### Computed density and mean nearest-neighbour distance for crystals that contain niobium

Listed below are the density and mean nearest-neighbour distance of 15 crystals that contain niobium, as calculated with SevenNet-l3i5 in SevenNet 0.13.0. The column for mean atomic mass comes straight from the formula of each crystal, not from the calculations.

| crystal | structure | density (g/cm³) | mean nearest-neighbour distance (Å) | mean atomic mass (u) |
|---|---|---|---|---|
| NbRh | Pmma | 10.1 | 2.7659 | 98 |
| ScNbRu2 | Heusler | 8.7 | 2.7630 | 85 |
| TaNb3As2P2 | Pmm2 | 8.2 | 2.5869 | 84 |
| LaNbPb2O6 | P4/mmm | 7.5 | 2.2732 | 74 |
| TiNbGe4 | F222 | 7.3 | 2.6659 | 72 |
| HfNbMo2N4 | P3m1 | 10.1 | 2.1528 | 65 |
| Cs2TaNbO6 | Pmm2 | 5.6 | 2.1407 | 64 |
| Nb2PC | P6_3/mmc | 6.9 | 2.3258 | 57 |
| Nb2CN | P4/mmm | 7.8 | 2.2401 | 53 |
| Hf2NbAlO8 | I-4 | 7.8 | 1.9088 | 50 |
| Ba2NbAlO6 | P4/mmm | 6.1 | 2.1649 | 49 |
| TiNb2CN2 | P-6m2 | 6.8 | 2.2358 | 46 |
| RbNbO3 | cubic perovskite | 5.5 | 2.2185 | 45 |
| HfTi2NbO8 | P-4m2 | 6.4 | 1.9751 | 41 |
| YNbGe2O8 | I-4 | 5.7 | 1.8570 | 38 |

At the top end of the mean nearest-neighbour distance range stands NbRh with 2.7659 Å. The bottom end is YNbGe2O8 with 1.8570 Å. Across the table, a larger mean nearest-neighbour distance is mostly found in crystals whose mean atomic mass is higher. One exception is Cs2TaNbO6: its mean atomic mass is higher than that of TiNb2CN2 (64 u against 46 u), yet its mean nearest-neighbour distance is smaller, at 2.1407 Å against 2.2358 Å.

Whether every crystal listed here can actually be made is not something these calculations show, and some are known only on paper.